The following table contains calculated values of the minimum direct gap, electron affinity, ionisation energy and mean nearest-neighbour distance for 11 films that contain phosphorus. The calculations were carried out in GPAW with PBE.

\begin{tabular}{lrrrrrr}
\hline
crystal & crystal structure & film & minimum direct gap (eV) & electron affinity (eV) & ionisation energy (eV) & mean nearest-neighbour distance (Å) \\
\hline
Al3AsP2(100) & I-4m2 & 3.9 Å & 2.182 & 3.731 & 5.788 & 2.329 \\
Li3PS4(100) & I-42m & 11.2 Å & 2.175 & 3.637 & 5.788 & 2.176 \\
AlGa2AsP2(11-20) & P3m1 & 3.9 Å & 1.999 & 3.701 & 5.639 & 2.345 \\
AlP(110) & zinc blende & 11.6 Å & 1.691 & 4.446 & 5.726 & 2.359 \\
Al2InP3(11-20) & P3m1 & 8.0 Å & 1.608 & 4.139 & 5.598 & 2.385 \\
LiBeP(100) & P4/nmm & 9.0 Å & 1.600 & 3.100 & 4.441 & 2.288 \\
CaHfPN(11-20) & R3m & 5.3 Å & 1.328 & 2.809 & 4.100 & 2.262 \\
Al3As2P(11-20) & P3m1 & 9.9 Å & 1.075 & 4.555 & 5.428 & 2.411 \\
In5As2P3(100) & Imm2 & 8.6 Å & 1.045 & 4.046 & 5.092 & 2.573 \\
CdP2(010) & Pna2\_1 & 11.0 Å & 0.883 & 3.922 & 4.804 & 2.334 \\
Al2AsP(11-20) & R3m & 6.0 Å & 0.361 & 5.080 & 5.440 & 2.385 \\
\hline
\end{tabular}

Al2InP3(11-20) (minimum direct gap 1.608 eV, ionisation energy 5.598 eV) and LiBeP(100) (minimum direct gap 1.600 eV, ionisation energy 4.441 eV) agree closely in the first property but not in the second. For most entries, a larger minimum direct gap is accompanied by a higher ionisation energy. LiBeP(100) and Al2AsP(11-20) run against this tendency. Although LiBeP(100) has the larger minimum direct gap (1.600 eV, compared with 0.361 eV for Al2AsP(11-20)), its ionisation energy of 4.441 eV is lower than the 5.440 eV of Al2AsP(11-20). A further exception is given by CaHfPN(11-20) and In5As2P3(100). The larger minimum direct gap is found for CaHfPN(11-20) (1.328 eV against 1.045 eV), yet its ionisation energy (4.100 eV) is lower than that of In5As2P3(100) (5.092 eV). The 6 crystals that contain aluminium have a mean ionisation energy of 5.603 eV, the others one of 4.845 eV.